This table covers 13 films with (001) faces. Its columns give the ionisation energy, band gap and electron affinity. The numbers come from r2SCAN calculations run in VASP 6.6.1. Before these calculations, the structures were relaxed. The method used for that step was PBEsol.

| crystal | crystal structure | film | ionisation energy (eV) | band gap (eV) | electron affinity (eV) |
|---|---|---|---|---|---|
| Li2CO3(001) | C2/c | 8.4 Å | 6.436 | 5.827 | 0.6 |
| CsBr(001) | rock salt | 7.2 Å | 5.909 | 5.054 | 0.9 |
| CsI(001) | rock salt | 15.3 Å | 5.700 | 4.599 | 1.1 |
| TiGe2O6(001) | C2 | 17.3 Å | 8.591 | 4.542 | 4.0 |
| ZrGeO4(001) | I4_1/a | 10.5 Å | 7.899 | 4.449 | 3.4 |
| NbInO4(001) | P2/c | 7.7 Å | 6.830 | 3.124 | 3.7 |
| CaTiO3(001) | Pnma | 8.0 Å | 6.402 | 2.710 | 3.7 |
| TiO2(001) | – | 7 Å, Ti at the surface | 5.950 | 1.899 | 4.1 |
| GeSnO4(001) | P2_1/c | 10.2 Å | 7.633 | 1.532 | 6.1 |
| NiWO4(001) | P2/c | 7.4 Å | 6.859 | 1.456 | 5.4 |
| Ti3Se2O4(001) | – | 7 Å, Se at the surface | 6.427 | 0.828 | 5.6 |
| GaN(001) | rock salt | 8.4 Å | 4.787 | 0.748 | 4.0 |
| RhAsTe(001) | – | 12 Å, As at the surface | 4.907 | 0.233 | 4.7 |

There is a tendency in the table. Crystals with a larger band gap generally show a smaller electron affinity. It holds for most crystals, but not necessarily for all. Not every crystal follows this trend. Compare GeSnO4(001) with GaN(001). GeSnO4(001) has the larger band gap of the two, 1.532 eV against 0.748 eV. Yet its electron affinity is larger, 6.1 eV against 4.0 eV. Likewise, TiGe2O6(001) and NbInO4(001) do not fit the tendency. The band gap of TiGe2O6(001), 4.542 eV, is larger than the 3.124 eV of NbInO4(001). Even so, TiGe2O6(001) has the larger electron affinity. Its value is 4.0 eV, while NbInO4(001) has 3.7 eV. CsI(001) and TiGe2O6(001) make an instructive pair. The band gap is 4.599 eV for CsI(001) and 4.542 eV for TiGe2O6(001). The electron affinity, however, is 1.1 eV for CsI(001) and 4.0 eV for TiGe2O6(001). The electron affinity is largest for GeSnO4(001). Its value is 6.1 eV. The electron affinity is smallest for Li2CO3(001). Its value is 0.6 eV.